For this report I calculated the minimum optical phonon frequency and elastic constant C11 of 11 crystals of space group Fm-3m with SevenNet-l3i5, using SevenNet, and the results are collected in the table.

| crystal | min. optical phonon at Γ (cm⁻¹) | C11 (GPa) |
|---|---|---|
| LaLuAl2O6 | -264.8 | 324 |
| LiRePb2O6 | -137.5 | 94 |
| TiMoPb2O6 | -125.5 | 170 |
| Cs2AuPtO6 | -80.3 | 3 |
| RbKCa2F6 | -76.1 | 101 |
| Ba2HfPbO6 | -65.7 | 234 |
| Cs3HoBr6 | -26.1 | 30 |
| Sr3Ga | 39.8 | 16 |
| K2NbBiO6 | 46.9 | 283 |
| Ba2ZrTiO6 | 90.3 | 279 |
| CoCu3 | 168.3 | 139 |

As far as this table shows, the minimum optical phonon frequency does not follow the elastic constant C11 in any obvious way. At the top of the range for minimum optical phonon frequency is CoCu3 with 168.3 cm⁻¹, and at the bottom is LaLuAl2O6 with -264.8 cm⁻¹.

Where the table gives a negative phonon frequency, the frequency is really imaginary. I take this to mean that the structure is not stable in this form.